The table below lists the maximum atomic spin moment and volume per atom of 20 crystals that contain aluminium, calculated with PBE in VASP. The mean atomic mass was not a result of the calculations. It follows from the formula.

```
crystal,structure,mean atomic mass (u),max. spin moment of an atom (μB),volume per atom (Å³)
GdAlHg,P6_3/mmc,128.27,6.88,23.27
EuAl4,I4/mmm,51.98,6.54,21.07
MnAl3BC2,P6_3/mmc,24.39,2.63,11.37
Zr6Mn7Al16,Fm-3m,47.02,2.51,16.05
ZrMnAl,Amm2,57.71,2.50,16.33
Ti6Al8Ga8Fe7,Fm-3m,50.06,1.72,14.50
LaAl8Fe4,I4/mmm,44.47,1.57,15.16
Mn4Al3C2,P4/mmm,36.08,0.66,10.23
La3Al2RuO9,P4/mmm,47.72,0.58,11.59
AlCo3B2,P6_422,37.57,0.33,9.53
VAl4Ni15,P4/mmm,51.96,0.27,11.22
YAl4Co,Cmcm,42.63,0.00,17.25
CaAlFe2C3,P6_3/mmc,30.68,0.00,11.37
V4Al11Ag,P4mm,38.03,0.00,15.02
La5Al2Co3,I2_13,92.53,0.00,23.54
Sc6Zn8Al8Ni7,Fm-3m,48.95,0.00,15.18
Al3Ni2Ge,Fd-3m,45.16,0.00,13.91
Ti6Al16Ni7,Fm-3m,38.96,0.00,14.19
Al2Ni2Rh3P,Pbam,63.88,0.00,12.86
Ta3Al2FeB,Fd-3m,94.78,0.00,14.30
```

No clear trend linked the maximum atomic spin moment to the volume per atom in this set of crystals.